This table covers 15 point defects in crystals that contain oxygen. Their distance to the site's neighbours and change in volume per atom come from PBE calculations run in GPAW.

```
crystal      crystal structure                                                               defect  mean distance to neighbours (Å)  change in volume (%)
BaSnO3        cubic perovskite                                                                25% K                             2.99                  −0.4
TiSnPb2O6                 P4mm                                           Ba-doped, cell of 40 atoms                             2.80                   0.7
ZrO2                  P4_2/nmc                                                                25% P                             2.65                  35.6
TiO                      P-62m                                                             16.7% Pb                             2.55                  17.1
NaFeO2                    C2/m                                           Ba-doped, cell of 32 atoms                             2.55                   5.3
Ba3Sr3Pb2O2              P-4m2                                                             16.7% Ca                             2.52                  −1.1
SnO2                    rutile                                                              12.5% F                             2.29                   6.0
SrCrO2                  P4/mmm                                           Au-doped, cell of 32 atoms                             2.16                   2.4
PbTiO3                    P4mm                                                               25% Sb                             2.11                  −0.5
Al2O3                      R-3                                                             6.25% Ge                             2.07                   3.0
Ta2O5                     Cmmm                                           Nb-doped, cell of 28 atoms                             2.01                  −0.2
Rb2PbO3                 Cmc2_1                                           Al-doped, cell of 36 atoms                             1.90                  −2.5
TiSiO4                     I-4                                           Al-doped, cell of 24 atoms                             1.77                   2.8
ZrHfSi2O8                I-4m2                                                             12.5% Al                             1.76                   0.9
Cu2H2SO                     Pm  As-doped, +0.8% biaxial strain in the (001) plane, cell of 24 atoms                             1.56                   1.3
```

At 2.99 Å, the distance to the site's neighbours of BaSnO3 with 25% K is the largest in the set, and at 1.56 Å, that of As-doped Cu2H2SO is the smallest. Sorting by the distance to the site's neighbours leaves the change in volume per atom without a clear pattern. Split by whether they contain tin, the crystals differ in mean distance to the site's neighbours: 2.69 Å for those 3, 2.13 Å for the others.